# Point defects in crystals that contain silicon: change in volume per atom and distance to the site's neighbours

The table gives change in volume per atom and distance to the site's neighbours of 16 point defects in crystals that contain silicon. These are calculated values, obtained with SevenNet-l3i5 in SevenNet 0.13.0.

| crystal | crystal structure | defect | change in volume (%) | mean distance to neighbours (Å) |
|---|---|---|---|---|
| Cu2HgSiSe4 | I-4 | Al-doped, cell of 32 atoms | 0.4 | 2.428 |
| Li4SiO4 | P-1 | N-doped, cell of 36 atoms | 1.0 | 1.741 |
| HfNi2Si2 | I4/mmm | Pt-doped, cell of 25 atoms | 1.8 | 2.379 |
| Si9Ge | I-4m2 | 5.56% Ga | 1.4 | 2.440 |
| W3MoSi8 | P2/m | Ta-doped, cell of 24 atoms | 0.8 | 2.658 |
| Si2CO6 | C2 | 25% B | 1.1 | 1.463 |
| ZrSi | Pnma | 6.25% W | −1.8 | 2.702 |
| WSi2 | I4/mmm | 25% Ga | 3.2 | 2.670 |
| CaAl2Si2 | P-3m1 | 16.7% Ga | 1.5 | 2.566 |
| Si | P6_3/mmc | B-doped, cell of 36 atoms | −2.5 | 2.067 |
| Si4GeSn3 | Cm | Sb-doped, cell of 32 atoms | 1.5 | 2.681 |
| SiC | R3m | 4.17% Al | 0.7 | 2.006 |
| VNiSi | P-62m | 11.1% Sb | 3.5 | 2.566 |
| SiSn3O8 | R-3 | N-doped, cell of 24 atoms | 0.6 | 2.007 |
| Si5Ge | P2/m | As-doped, cell of 24 atoms | 0.0 | 2.471 |
| Si3Ge3N8 | P-6 | In-doped, cell of 28 atoms | 3.9 | 2.067 |

The distance to the site's neighbours of ZrSi with 6.25% W is the largest in the set (2.702 Å). The distance to the site's neighbours of Si2CO6 with 25% B is the smallest (1.463 Å). There is no clear trend between the distance to the site's neighbours and the change in volume per atom here.